**Crystals that contain niobium: shear modulus and density**

This table gives calculated shear modulus and density of 12 crystals that contain niobium. The calculations were done with SevenNet-l3i5 in SevenNet.

| crystal | structure | shear modulus (GPa) | density (g/cm³) |
|---|---|---|---|
| NbP | rock salt | 38.05 | 6.3 |
| NbPt4W6Mo | Pm | 41.08 | 17.8 |
| NbSiC2 | P-4m2 | 42.05 | 4.9 |
| Li4TaNb3Ge4O20 | Pm | 43.81 | 4.5 |
| Nb2CoNiSi2 | R-3m | 44.11 | 6.4 |
| LiNb4O5F | P4/mmm | 48.28 | 5.4 |
| TaNb3Ge4Sb2As2 | I4mm | 63.34 | 8.6 |
| Nb3Ga2W3 | R32 | 66.03 | 12.1 |
| TiNbSiC | R3m | 68.80 | 5.5 |
| NbW3 | Fm-3m | 72.85 | 16.0 |
| Ca2NbAlO6 | Fm-3m | 91.56 | 4.2 |
| NbAlO4 | P2_1/c | 115.86 | 5.3 |

No crystal in the table exceeds the density of NbPt4W6Mo, 17.8 g/cm³, and none falls below that of Ca2NbAlO6, 4.2 g/cm³. No consistent trend connects the shear moduli to the densities in this set.